## Crystals of space group Pmn2_1 that contain germanium: calculated densities of states near the Fermi level

The following table summarizes the densities of states near the Fermi level of 11 crystals of space group Pmn2_1 that contain germanium, as calculated with FLEUR MaX-R8.1 at the WC level. Prior to these calculations, all structures were relaxed at the PBE level. The mean atomic mass was obtained from the formula and not from the calculations.

| crystal | mean atomic mass (u) | DOS within 0.2 eV of the Fermi level (states/eV per atom) |
|---|---|---|
| NiPt2Ge | 130.37 | 0.75 |
| CoCuGe2 | 66.93 | 0.46 |
| Pt2GePb | 167.50 | 0.38 |
| PdPtSiGe | 100.55 | 0.25 |
| Ni2SiGe | 54.53 | 0.28 |
| ZrPtGe2 | 107.89 | 0.41 |
| PtIrSiGe | 122.00 | 0.15 |
| Pt2SiGe | 122.72 | 0.25 |
| CoNiGe2 | 65.72 | 0.40 |
| TiPtSiGe | 85.92 | 0.41 |
| ZrTiGe2 | 71.09 | 0.30 |

The mean atomic mass does not vary in any systematic way with the density of states near the Fermi level for these crystals. The density of states near the Fermi level ranges from 0.15 states/eV per atom for PtIrSiGe to 0.75 states/eV per atom for NiPt2Ge. Averaged over the 5 crystals that contain silicon, the density of states near the Fermi level is 0.27 states/eV per atom. For the rest of the table, the average is 0.45 states/eV per atom.